Unnamed-code calculations at the PBEsol level gave the maximum atomic spin moment and change in volume per atom of 12 silver-doped crystals shown in the table.

```
crystal    crystal structure                                                               defect  max. spin moment of an atom (μB)  change in volume (%)
Fe2CoNi2              I4/mmm                                           Ag-doped, cell of 25 atoms                             2.519                   2.6
TiO2                I4_1/amd                                           Ag-doped, cell of 30 atoms                             0.315                   2.1
MgZnO2                Pmn2_1                                           Ag-doped, cell of 32 atoms                             0.278                   1.9
GaN              zinc blende                                           Ag-doped, cell of 32 atoms                             0.366                   1.8
BiFeO3                   R3c                                           Ag-doped, cell of 40 atoms                             3.541                   1.7
ZrO2                  P2_1/c                                           Ag-doped, cell of 24 atoms                             0.298                   1.0
CaAl2O4               P2_1/m                                           Ag-doped, cell of 28 atoms                             0.410                   0.6
MnNi9Pt2                Cmmm                                           Ag-doped, cell of 24 atoms                             3.097                   0.5
CrF2                  P2_1/c  Ag-doped, −1.2% biaxial strain in the (100) plane, cell of 36 atoms                             3.006                   0.3
InN                 wurtzite                                           Ag-doped, cell of 36 atoms                             0.377                   0.0
Ba2LaTaO6               C2/m                                           Ag-doped, cell of 40 atoms                             0.265                  -0.2
In2S3                   R-3c                                           Ag-doped, cell of 40 atoms                             0.356                  -0.5
```

Comparing the maximum atomic spin moment with the change in volume per atom for these crystals gives no clear relation. The change in volume per atom is largest for Ag-doped Fe2CoNi2 (2.6 %) and smallest for Ag-doped In2S3 (-0.5 %).